For 10 films that contain phosphorus, the ionisation energy, electron affinity and band gap were calculated with rSCAN using GPAW, and the results are given below. A prior relaxation with PBEsol provided the crystal structures for these calculations.

| crystal | crystal structure | film | ionisation energy (eV) | electron affinity (eV) | band gap (eV) |
|---|---|---|---|---|---|
| Al4AsP3(010) | Cm | 5.9 Å | 5.78 | 5.225 | 0.554 |
| AlGa2AsP2(11-20) | P3m1 | 5.9 Å | 5.68 | 5.109 | 0.575 |
| Ga4Sb2AsP(010) | Cm | 6.2 Å | 5.15 | 4.857 | 0.291 |
| GaAlP2(100) | Pmn2_1 | 5.8 Å | 6.00 | 4.586 | 1.409 |
| BP(10-10) | wurtzite | 16.5 Å | 5.10 | 4.513 | 0.583 |
| AlP(110) | zinc blende | 11.6 Å | 6.07 | 4.509 | 1.558 |
| Al2GaAsP2(010) | Imm2 | 17.6 Å | 5.62 | 4.361 | 1.256 |
| GaP(110) | zinc blende | 11.6 Å | 5.66 | 4.289 | 1.367 |
| AlGaInP3(11-20) | P3m1 | 7.9 Å | 5.77 | 4.155 | 1.614 |
| GaInP2(11-20) | R3m | 8.0 Å | 5.62 | 4.041 | 1.583 |

The electron affinity ranges from 4.041 eV for GaInP2(11-20) to 5.225 eV for Al4AsP3(010). The band gap generally runs against the electron affinity: a larger electron affinity mostly comes with a smaller band gap. GaAlP2(100) has a larger electron affinity than Al2GaAsP2(010) (4.586 eV against 4.361 eV), yet its band gap is larger: 1.409 eV against 1.256 eV. Likewise, AlP(110) has a larger electron affinity than GaP(110), with 4.509 eV against 4.289 eV, and yet the band gap of AlP(110), at 1.558 eV, is larger than the value of 1.367 eV for GaP(110). Averaged over the 4 crystals that contain arsenic, the electron affinity is 4.888 eV, compared with 4.349 eV for the rest.